Computed maximum atomic spin moments of crystals of four elements

Below you find the maximum atomic spin moments for 11 crystals of four elements. The numbers are calculated values. We used PBE in Quantum ESPRESSO 7.5. The structures used here come from an earlier relaxation with PBEsol. No calculation is behind the mean atomic mass. You can read it off the formula.

| crystal | mean atomic mass (u) | max. spin moment of an atom (μB) |
|---|---|---|
| VCo6Si3Ge3 (P6mm) | 54.4 | 0.498 |
| Ba3LiRuO6 (R-3c) | 56.0 | 1.472 |
| Ti2NbVO8 (C222) | 30.6 | 1.240 |
| MnCrNi2As2 (Pmm2) | 62.4 | 2.339 |
| LaAlFe2O6 (R3) | 37.4 | 3.427 |
| MgZn2CuO4 (P3m1) | 35.3 | 0.249 |
| TiNb2VS8 (Cm) | 45.1 | 0.842 |
| LiCo2CuO8 (Immm) | 26.4 | 0.901 |
| V2FeCuO7 (C2) | 30.3 | 3.569 |
| CoNi4Cu2Pt (P3m1) | 77.0 | 1.799 |
| TiCo2BiO6 (R3) | 47.1 | 2.309 |

Sort the crystals by the mean atomic mass, and the maximum atomic spin moment shows no clear pattern. A similar mean atomic mass does not mean a similar maximum atomic spin moment. Ti2NbVO8 and V2FeCuO7 show this: 30.6 u and 30.3 u for the mean atomic mass, but 1.240 μB and 3.569 μB for the maximum atomic spin moment.